Below are the ionisation energy, band gap and electron affinity of 8 films that contain aluminium, as calculated using LDA in GPAW. Structural relaxation was carried out separately, with PBEsol, prior to these calculations.

\begin{tabular}{lrrrrr}
\hline
crystal & crystal structure & film & ionisation energy (eV) & band gap (eV) & electron affinity (eV) \\
\hline
AlBN2(11-20) & – & 9 Å, Al at the surface & 5.4 & 2.72 & 2.7 \\
AlIn3N4(10-10) & – & 12 Å, Al at the surface & 5.5 & 0.50 & 5.0 \\
AlAs(10-10) & – & 14 Å, As at the surface & 5.4 & 1.42 & 4.0 \\
LiAlO2(001) & P4\_12\_12 & 6.3 Å & 6.7 & 3.82 & 2.8 \\
AlGaSbP(11-20) & R3m & 8.3 Å & 5.1 & 0.90 & 4.2 \\
Al2GaSb3(010) & Imm2 & 19.6 Å & 4.7 & 0.62 & 4.1 \\
Al2SbP(11-20) & R3m & 10.3 Å & 5.2 & 0.37 & 4.8 \\
Al3Ga5In2N10(11-20) & – & 8 Å, In at the surface & 5.8 & 1.41 & 4.4 \\
\hline
\end{tabular}

LiAlO2(001) shows the largest band gap in the table, at 3.82 eV, whilst Al2SbP(11-20) shows the smallest, at 0.37 eV. On the whole, crystals with a larger band gap have a smaller electron affinity. Al3Ga5In2N10(11-20) and Al2GaSb3(010) are an exception: the band gap of Al3Ga5In2N10(11-20) is larger (1.41 eV against 0.62 eV), but its electron affinity of 4.4 eV is larger than that of Al2GaSb3(010) (4.1 eV).